**Results for crystals that contain gallium: c-axis lattice thermal conductivity at 300 K and elastic constant C44**

Calculations with PBEsol, carried out in the unnamed plane-wave code, gave the c-axis lattice thermal conductivity at 300 K and elastic constant C44 of 8 crystals that contain gallium shown in the table.

```
crystal             c-axis lattice thermal conductivity at 300 K (W/(m K))  C44 (GPa)
GaCd2AgSe4 (I-42m)                                                     2.4         23
AlGa2In2As5 (R3m)                                                     10.5         30
AlGaSbAs (P3m1)                                                       10.6         27
AlGa4Sb5 (I-4m2)                                                      19.5         39
Al5GaN6 (P3m1)                                                        59.0        106
Ga2InSbAs2 (P3m1)                                                      5.5         26
Ga7Sb6As (R3m)                                                        16.0         29
GaB2SbAs2 (P3m1)                                                      31.3         59
```

In most cases, a higher elastic constant C44 was accompanied by a higher c-axis lattice thermal conductivity at 300 K. The trend was broken by AlGa2In2As5 and AlGaSbAs: although the elastic constant C44 was higher for AlGa2In2As5 (30 GPa) than for AlGaSbAs (27 GPa), the c-axis lattice thermal conductivity at 300 K of AlGa2In2As5 was lower, at 10.5 W/(m K) against 10.6 W/(m K). The elastic constant C44 was highest for Al5GaN6 (106 GPa) and lowest for GaCd2AgSe4 (23 GPa).